For 7 crystals of space group Cmcm, effective electron masses were computed. The method was LDA, and the program was CP2K. The table shows the results. The crystal structures were relaxed beforehand with r2SCAN, a different method. The column for mean atomic mass is not a result of the calculations. It is taken from the formula.

| crystal | mean atomic mass (u) | electron mass (mₑ) |
|---|---|---|
| CsCuCl2 | 66.84 | 0.333 |
| CsKCl2 | 60.73 | 0.432 |
| CsNaCl2 | 56.70 | 0.393 |
| CdSO4 | 34.74 | 0.424 |
| KNaCl2 | 33.25 | 0.431 |
| MnSO4 | 25.17 | 1.811 |
| MgSO4 | 20.06 | 0.510 |

The effective electron mass is largest for MnSO4 (1.811 mₑ) and smallest for CsCuCl2 (0.333 mₑ). Sorted by effective electron mass, the crystals show a mostly falling mean atomic mass. A crystal with a larger effective electron mass usually has a lower mean atomic mass. Compare CsKCl2 and CdSO4. For CsKCl2, the effective electron mass is 0.432 mₑ, for CdSO4 it is 0.424 mₑ. So the effective electron mass of CsKCl2 is larger. But the mean atomic mass of CsKCl2, 60.73 u, is higher than that of CdSO4, 34.74 u. CsKCl2 and CdSO4 almost match in effective electron mass (0.432 mₑ, 0.424 mₑ). In mean atomic mass they differ clearly (60.73 u, 34.74 u).